## Crystals of two elements: volumes per atom

Below you will find 14 crystals of two elements. Their volumes per atom were computed with PBE in VASP. The mean atomic mass in the table is not a calculated result. It follows directly from the formula.

```
crystal   structure  mean atomic mass (u)  volume per atom (Å³)
LiPb2         P-3m1                140.45                 27.39
CsOs      CsCl type                161.57                 26.41
As4Te3        Im-3m                 97.50                 25.43
CuW         WC type                123.69                 14.41
VBe3       P6_3/mmc                 19.49                  9.35
MnO3         I4/mmm                 25.73                  8.50
BiO5          P-43m                 48.16                 13.80
Y3F2           R-3m                 60.94                 20.69
CsRu          Fd-3m                116.99                 27.20
SbSe      rock salt                100.37                 26.93
CaO          P3_212                 28.04                 16.94
Si2F           Cmcm                 25.06                 13.75
Ti3Br    Cu3Au type                 55.88                 17.02
BSe          P2_1/c                 44.89                 15.65
```

LiPb2 comes out on top in volume per atom, at 27.39 Å³, while MnO3 sits at the bottom with 8.50 Å³. If you compare pairs of crystals, the one with the larger volume per atom mostly also has the higher mean atomic mass.

Compare Y3F2 with CuW: Y3F2 has a larger volume per atom (20.69 Å³ versus 14.41 Å³), and still its mean atomic mass of 60.94 u is lower than the 123.69 u of CuW. Compare CsOs and SbSe. Their volume per atom is close (26.41 Å³ versus 26.93 Å³), while their mean atomic mass is not (161.57 u versus 100.37 u).

Compared with measurements, PBE gives slightly larger volumes and therefore slightly lower densities.